**Density and minimum optical phonon frequency for crystals that contain tellurium**

This page collects calculated density and minimum optical phonon frequency for 9 crystals that contain tellurium. The calculations used PBEsol+D3(BJ) as implemented in SIESTA.

<table>
<tr><th>crystal</th><th>density (g/cm³)</th><th>min. optical phonon at Γ (cm⁻¹)</th></tr>
<tr><td>Hg2TeS (P6_3mc)</td><td>8.02</td><td>10</td></tr>
<tr><td>Bi2Te2S (R-3m)</td><td>7.96</td><td>47</td></tr>
<tr><td>Sb2Te3 (R-3m)</td><td>6.80</td><td>59</td></tr>
<tr><td>Zn2HgTe2Se (P3m1)</td><td>6.65</td><td>24</td></tr>
<tr><td>MgHgTe2 (I-42d)</td><td>6.01</td><td>18</td></tr>
<tr><td>ZnTe (wurtzite)</td><td>5.75</td><td>31</td></tr>
<tr><td>GaCuTeS (R3m)</td><td>5.55</td><td>39</td></tr>
<tr><td>Mg5ZnTe6 (P-31m)</td><td>5.31</td><td>51</td></tr>
<tr><td>Zn5Te2S3 (I-4m2)</td><td>5.03</td><td>30</td></tr>
</table>

The density and the minimum optical phonon frequency show no clear relation in this table. Hg2TeS and Bi2Te2S have nearly the same density (8.02 g/cm³ and 7.96 g/cm³) but clearly different minimum optical phonon frequencies (10 cm⁻¹ and 47 cm⁻¹).